### Computed defect formation energy, maximum shift of a host atom and density of states near the Fermi level of selected point defects in crystals that contain boron

For 10 point defects in crystals that contain boron, the defect formation energy, maximum shift of a host atom and density of states near the Fermi level were calculated with VASP 6.6.1 at the PBE level and are given in the table.

| crystal | crystal structure | defect | defect formation energy (eV) | max. shift of a host atom (Å) | DOS within 0.4 eV of the Fermi level (states/eV per atom) |
|---|---|---|---|---|---|
| B8PN7 | Cm | P-on-B antisite (site 4 of 8), cell of 48 atoms | 7.7 | 0.23 | 0.008 |
| Ti6Si2B | P-62m | Ti vacancy (14-fold site), cell of 26 atoms | 3.7 | 0.10 | 0.902 |
| ZrAlB4 | Pmmm | Al-on-Zr antisite, cell of 24 atoms | 3.2 | 0.06 | 0.189 |
| NbWB4 | P-6m2 | B vacancy (site 2 of 6), cell of 47 atoms | 2.9 | 0.11 | 0.273 |
| ZrWBC | R3m | W-on-Zr antisite, cell of 28 atoms | 2.0 | 0.09 | 0.352 |
| LaB2C2 | P4/mbm | B interstitial, cell of 31 atoms | 1.6 | 0.12 | 0.181 |
| LaNiBN | P4/nmm | B-on-Ni antisite, cell of 32 atoms | 1.4 | 0.17 | 0.361 |
| InBSbAs | P3m1 | As-on-Sb antisite, cell of 36 atoms | 0.2 | 0.13 | 0.103 |
| GaB5PN5 | P3m1 | B vacancy (site 1 of 5), cell of 47 atoms | −0.1 | 0.15 | 0.041 |
| TaB2 | P6/mmm | B vacancy, +0.75% biaxial strain in the (0001) plane, cell of 23 atoms | −0.3 | 0.03 | 0.268 |

Comparing the density of states near the Fermi level with the defect formation energy for these crystals gives no clear relation. Of all crystals in the table, the P-on-B antisite in B8PN7 has the highest defect formation energy, at 7.7 eV. The B vacancy in TaB2 has the lowest, at −0.3 eV. The defect energies refer to neutral defects, with atoms exchanged with the pure elements.